**Computed elastic constant C11, transverse speed of sound, effective hole mass and minimum direct gap of selected crystals that contain cadmium**

The 17 crystals that contain cadmium in the following table were each treated with PBEsol in VASP 6.6.1, and the table shows the calculated elastic constant C11, transverse speed of sound, effective hole mass and minimum direct gap. Calculations of this kind do not tell us whether all of these crystals can actually be made, and some of them exist only on paper.

```
crystal	C11 (GPa)	transverse speed of sound (km/s)	hole mass (mₑ)	minimum direct gap (eV)
ZnCdGe2O6 (R3)	322.46	2.8	1.855	2.04
ZrCdO3 (R3c)	297.95	3.2	2.260	2.58
Sc4ZnCdO8 (F-43m)	218.87	3.7	0.910	2.98
Zn3CdSeS3 (R3m)	114.40	2.4	0.335	1.43
LiCdP (half-Heusler)	107.62	3.0	0.150	0.65
ZnCd3SeS3 (R3m)	94.24	2.0	0.272	1.00
CdCu2SiSe4 (I-42m)	93.14	2.1	0.158	0.35
MgZnCd4S6 (P3m1)	86.66	2.1	0.438	1.34
CdS (wurtzite)	86.01	1.9	0.320	1.09
Cd5Se4S (R3m)	79.96	1.7	0.154	0.50
MgCd3Se3S (R3m)	79.35	1.8	0.257	0.83
MgZnCdTe3 (P6_3mc)	61.68	1.7	0.258	0.96
MgBeCd2Te4 (P3m1)	59.55	1.7	0.297	1.22
Mg2ZnCdTe4 (P3m1)	59.04	1.7	0.304	1.12
Al2CdSe4 (I-4)	53.65	2.1	0.394	2.03
Cs2CdPbBr6 (Fm-3m)	49.68	1.4	0.517	2.50
Cs2CdPbI6 (Fm-3m)	38.46	1.2	0.473	1.62
```

If the crystals are compared in pairs, the one with the higher elastic constant C11 usually also has the higher transverse speed of sound. Cd5Se4S and Al2CdSe4 go against this tendency. The elastic constant C11 is higher for Cd5Se4S (79.96 GPa) than for Al2CdSe4 (53.65 GPa), whereas the transverse speed of sound of Cd5Se4S, 1.7 km/s, is lower than that of Al2CdSe4, 2.1 km/s. ZnCdGe2O6 has the highest elastic constant C11 in the table, at 322.46 GPa, whereas the lowest elastic constant C11 belongs to Cs2CdPbI6, at 38.46 GPa.